### Maximum zone-centre phonon frequency without LO shift, density and volume per atom for crystals that contain cadmium

For this exercise, 6 crystals that contain cadmium were calculated with optB86b-vdW in VASP, and the table gives their maximum zone-centre phonon frequency without LO shift, density and volume per atom. The mean atomic mass is not a result of the calculations. It follows directly from the chemical formula.

```
crystal	max. phonon at Γ, no LO shift (cm⁻¹)	density (g/cm³)	mean atomic mass (u)	volume per atom (Å³)
CdSn3Pb2Te6 (P4/mmm)	126	7.1	137.38	32.200
CdSe (zinc blende)	163	5.5	95.69	29.066
CdS (wurtzite)	290	4.7	72.23	25.444
BeCdSeS (P3m1)	506	4.6	58.11	20.974
LiCd2Pt (Heusler)	309	10.3	106.71	17.204
Li2CdIr (F-43m)	372	8.5	79.63	15.517
```

On the whole, a higher mean atomic mass goes with a higher density in this table. Not every pair follows this. Although CdSn3Pb2Te6 has a higher mean atomic mass than LiCd2Pt (137.38 u against 106.71 u), its density is lower (7.1 g/cm³ against 10.3 g/cm³).

Although the atoms of CdSn3Pb2Te6 are heavier, it is the less dense of the two. The reason is that they take up more room: 32.200 Å³ per atom against 17.204 Å³ for LiCd2Pt. The highest density in the table is that of LiCd2Pt, at 10.3 g/cm³. At the other end stands BeCdSeS, with 4.6 g/cm³.